The effective electron masses given here for 7 crystals of space group Pmmm were obtained by calculation, using r2SCAN as implemented in VASP. The geometries were not relaxed with the method used for the values here, but with PBEsol. The mean atomic mass in the table is not a result of the calculations. It follows directly from the chemical formula.

```json
[
  {"crystal": "Si2GeSnO8", "mean atomic mass (u)": 31.29, "electron mass (mₑ)": 0.326},
  {"crystal": "NaMgHBr2", "mean atomic mass (u)": 41.62, "electron mass (mₑ)": 0.383},
  {"crystal": "KNaTaNbO6", "mean atomic mass (u)": 43.19, "electron mass (mₑ)": 0.424},
  {"crystal": "BaMgZrHfO6", "mean atomic mass (u)": 52.73, "electron mass (mₑ)": 0.430},
  {"crystal": "BaCaZrHfO6", "mean atomic mass (u)": 54.31, "electron mass (mₑ)": 0.500},
  {"crystal": "BaSrZrHfO6", "mean atomic mass (u)": 59.07, "electron mass (mₑ)": 0.494},
  {"crystal": "SrHfTiPbO6", "mean atomic mass (u)": 61.72, "electron mass (mₑ)": 0.775}
]
```

As a general tendency, the mean atomic mass is higher where the effective electron mass is larger. Compare BaCaZrHfO6 with BaSrZrHfO6. Although BaCaZrHfO6 has the larger effective electron mass (0.500 mₑ, against 0.494 mₑ for BaSrZrHfO6), its mean atomic mass of 54.31 u is lower than the 59.07 u of BaSrZrHfO6. The 4 crystals that contain hafnium have a mean effective electron mass of 0.550 mₑ, and the others one of 0.378 mₑ. The effective electron mass ranges from 0.326 mₑ for Si2GeSnO8 to 0.775 mₑ for SrHfTiPbO6.